Calculations with PBEsol in GPAW 26.7.0 gave the mean nearest-neighbour distance and ionisation energy of 9 films that contain indium, which are collected in the table below.

```
crystal	crystal structure	film	mean nearest-neighbour distance (Å)	ionisation energy (eV)
NbInO4(001)	P2/c	10.3 Å	1.924	6.8
NaInSe2(11-20)	R-3m	4.0 Å	2.668	5.6
InBiS3(010)	P2_1/m	5.8 Å	2.465	5.4
AlInAsP(11-20)	P3m1	6.1 Å	2.428	5.4
InAlN2(11-20)	P3m1	8.3 Å	1.922	5.4
GaInTe5(100)	I-4	7.9 Å	2.669	5.3
Ga2In2SbAs3(010)	Cm	8.5 Å	2.525	4.8
AgInTe2(11-20)	R3m	4.4 Å	2.829	4.7
InI(010)	Cmcm	12.5 Å	3.190	4.5
```

The largest mean nearest-neighbour distance in the table was that of InI(010) (3.190 Å), and the smallest was that of InAlN2(11-20) (1.922 Å). The table showed a tendency for the ionisation energy to be lower in crystals where the mean nearest-neighbour distance was larger. This tendency did not hold for NaInSe2(11-20) and InBiS3(010). Although NaInSe2(11-20) had the larger mean nearest-neighbour distance (2.668 Å against 2.465 Å), its ionisation energy of 5.6 eV was higher than the 5.4 eV of InBiS3(010). Although their mean nearest-neighbour distance was almost identical, 1.924 Å for NbInO4(001) and 1.922 Å for InAlN2(11-20), the two differed clearly in ionisation energy, with 6.8 eV against 5.4 eV.